This table covers 7 crystals of space group Pmma that contain lead. For each it gives lattice parameter c and density, as calculated with MACE-MPA-0 using MACE.

```
crystal	c (Å)	density (g/cm³)
In3Ru2Pb	6.5690	9.3
MgPb	5.3061	7.3
TaFePb2O6	5.7637	9.3
BaSrPb2O6	6.1027	7.7
CaPbO2	5.6163	6.8
Pb2SO	6.6512	8.6
SrRu2PbO6	5.6966	7.8
```

A higher density goes with a larger lattice parameter c in most cases here. This does not hold for TaFePb2O6 and Pb2SO. TaFePb2O6 has the higher density of the two, 9.3 g/cm³ against 8.6 g/cm³. Its lattice parameter c of 5.7637 Å is smaller than the 6.6512 Å of Pb2SO.